**Calculated mean nearest-neighbour distance and surface energy for films with (10-10) faces**

For 11 films with (10-10) faces, the mean nearest-neighbour distance and surface energy were calculated with MEAM using LAMMPS, and the results are given below.

```
crystal          crystal structure    film  mean nearest-neighbour distance (Å)  surface energy (J/m²)
Co2Pd(10-10)              P6_3/mmc   7.2 Å                                2.446                   1.98
Co(10-10)                 P6_3/mmc   8.6 Å                                2.457                   1.99
Cu5Pt(10-10)                 P-3m1   4.5 Å                                2.458                   1.38
TiAl3Ni2(10-10)              P-3m1   9.7 Å                                2.506                   1.25
NiPd(10-10)                  P-3m1   9.3 Å                                2.516                   1.26
CuPt(10-10)                   R-3m   5.5 Å                                2.530                   1.75
FePd(10-10)              NiAs type   4.6 Å                                2.611                   1.82
Ir(10-10)                      hcp  14.1 Å                                2.709                   2.86
Ti(10-10)                   P6/mmm   6.6 Å                                2.709                   2.79
Zr(10-10)                      hcp  11.0 Å                                3.141                   2.16
CaMg2(10-10)              P6_3/mmc  16.2 Å                                3.201                   0.69
```

CaMg2(10-10) had the largest mean nearest-neighbour distance in the table (3.201 Å), and Co2Pd(10-10) had the smallest mean nearest-neighbour distance (2.446 Å). No clear relation between mean nearest-neighbour distance and surface energy was seen in this table.